Using VASP 6.6.1 at the PBEsol level, we obtain the Drude plasma energy, volume per atom and product of resistivity and mean free path for 10 crystals of space group Imm2 that contain titanium. The table below summarizes them. We derive the mean atomic mass from the formula alone, not from the calculations.

| crystal | mean atomic mass (u) | Drude plasma energy (eV) | volume per atom (Å³) | resistivity × mean free path (×10⁻¹⁶ Ω m²) |
|---|---|---|---|---|
| Ti2NbMoN2 | 52 | 2.92 | 12.50 | 13.3 |
| ZrTiNbN3 | 46 | 7.35 | 10.56 | 7.0 |
| Hf3Ti | 146 | 3.90 | 20.38 | 13.5 |
| TiTaNbC3 | 60 | 6.36 | 10.65 | 9.0 |
| ZrTiMoN3 | 46 | 5.15 | 10.31 | 9.3 |
| TiIn3 | 98 | 4.16 | 21.05 | 18.9 |
| TiTaVC3 | 53 | 5.32 | 9.92 | 9.6 |
| TiTaWC3 | 75 | 6.62 | 10.34 | 8.1 |
| Ti2VMoN2 | 45 | 2.96 | 11.70 | 14.9 |
| Ti3In | 65 | 1.96 | 17.65 | 29.2 |

The volume per atom and the product of resistivity and mean free path largely move together: where the volume per atom is larger, the product of resistivity and mean free path is usually larger too. ZrTiNbN3 and TiTaVC3 depart from the trend. With a volume per atom of 10.56 Å³, ZrTiNbN3 exceeds TiTaVC3 (9.92 Å³), yet the product of resistivity and mean free path of ZrTiNbN3, 7.0 ×10⁻¹⁶ Ω m², is smaller than that of TiTaVC3, 9.6 ×10⁻¹⁶ Ω m². TiIn3 shows the largest volume per atom in the table (21.05 Å³), while TiTaVC3 shows the smallest (9.92 Å³).